This section reports calculated density of states near the Fermi level and maximum atomic spin moment for 6 films that contain nickel. All values come from BEEF-vdW calculations carried out in VASP. The geometries used here are not relaxed with the same method as the properties. They come from an earlier relaxation with PBEsol.

```
crystal	crystal structure	film	DOS within 0.2 eV of the Fermi level (states/eV per atom)	max. spin moment of an atom (μB)
InNi3(10-10)	P6_3/mmc	9.1 Å	1.025	0.35
Ni3Cu4(100)	C2/m	4.1 Å	1.141	0.36
VNi3Rh5(100)	–	8 Å, Ni at the surface	1.466	0.48
Ba3Ni3Br4F14(11-20)	–	11 Å, Br at the surface	0.349	1.73
CoNi(11-20)	WC type	3.7 Å	1.627	1.91
Fe3Ni2Pt(100)	Pmma	7.3 Å	0.969	3.03
```

In this table the maximum atomic spin moment and the density of states near the Fermi level vary without any obvious connection to one another. The density of states near the Fermi level ranges from 0.349 states/eV per atom for Ba3Ni3Br4F14(11-20) up to 1.627 states/eV per atom for CoNi(11-20).